# Computed band gaps for crystals that contain yttrium

Below are calculated band gaps for 9 crystals that contain yttrium. The values come from PBEsol+U calculations run in VASP. All calculations start from structures previously relaxed with PBE. Mean atomic masses are taken from the chemical formula, not calculated.

| crystal | band gap (eV) | mean atomic mass (u) |
|---|---|---|
| YAlO3 (cubic perovskite) | 2.8 | 32.78 |
| YScO3 (cubic perovskite) | 2.3 | 36.37 |
| YTiO3 (cubic perovskite) | 0.0 | 36.95 |
| YTiO3 (P6_3/mmc) | 0.0 | 36.95 |
| YFeO3 (cubic perovskite) | 0.0 | 38.55 |
| YNbO4 (Cmmm) | 2.2 | 40.97 |
| LaYV2O6 (P4/mmm) | 0.0 | 42.57 |
| YScTa2O8 (C2) | 3.7 | 51.98 |
| YTiTa2O8 (C2) | 1.5 | 52.22 |

YScO3 and YTiO3 (P6_3/mmc) are close in mean atomic mass, at 36.37 u and 36.95 u, yet their band gap differs markedly, 2.3 eV for YScO3 and 0.0 eV for YTiO3 (P6_3/mmc). No systematic dependence of the band gap on the mean atomic mass is apparent. Splitting the table into the 3 crystals that contain titanium and the rest gives mean band gaps of 0.5 eV and 1.8 eV.